### Band gaps of crystals of space group R32

This table holds the band gaps of 6 crystals of space group R32. The numbers come from PBEsol calculations run in FLEUR. The mean atomic mass does not come from the calculations. You can get it from the formula alone.

| crystal | mean atomic mass (u) | band gap (eV) |
|---|---|---|
| YTlO3 | 68 | 1.120 |
| ScInO3 | 42 | 2.885 |
| HfTi2N3 | 53 | 0.000 |
| Ni3Se2 | 67 | 0.000 |
| ScGaO3 | 33 | 3.852 |
| ScAlO3 | 24 | 4.197 |

Crystals with a higher mean atomic mass tend to have a smaller band gap. Not all crystals follow it. YTlO3 has a higher mean atomic mass than HfTi2N3, 68 u versus 53 u. Its band gap, however, is larger: 1.120 eV versus 0.000 eV. Going down a group gives this series: ScAlO3 4.197 eV, ScGaO3 3.852 eV, ScInO3 2.885 eV. The band gap drops with every step. Group the crystals by whether they contain scandium. The 3 that do have a mean band gap of 3.645 eV. Those that do not have a mean of 0.373 eV.